## Minimum direct gaps for a set of crystals that contain germanium

For 15 crystals that contain germanium I computed the minimum direct gaps with PBE0@PBE in GPAW 26.7.0, and the results are collected in the table below. Before these calculations, all structures had been relaxed with PBEsol. The mean atomic mass column comes straight from the chemical formula rather than from the calculations.

```
crystal     structure  mean atomic mass (u)  minimum direct gap (eV)
Y2SiGeO7           Cm                  35.5                     7.13
SiGeO4          F-43m                  27.5                     6.98
Li8GeO6        P6_3cm                  14.9                     6.18
GeO2         P4_32_12                  34.9                     6.08
SiGeO4           Cmmm                  27.5                     5.81
Si3Ge3N8          P-6                  29.6                     5.51
Cs2GeCl6        Fm-3m                  61.2                     4.27
SiGeSn2O8        Cmmm                  38.8                     4.02
SiGe5N8         F-43m                  35.9                     3.89
HfGeSn2O8        Pmmm                  51.4                     3.76
GeSnO4           Cmmm                  42.6                     3.51
Au2GeS3          Fdd2                  93.8                     2.02
SiGe            P-3m1                  50.4                     1.57
Si10GeSn           Cm                  39.3                     1.51
Cs2GeSnBr6       P4/m                  93.7                     1.51
```

As a rough rule in this table, the minimum direct gap is smaller for crystals whose mean atomic mass is higher, although not every pair follows it. The trend breaks for Cs2GeCl6 relative to Si10GeSn, where a higher mean atomic mass (61.2 u rather than 39.3 u) comes with a minimum direct gap that is larger, namely 4.27 eV rather than 1.51 eV. Averaged over the 8 entries that contain oxygen, the minimum direct gap is 5.43 eV, while the remaining crystals average 2.90 eV.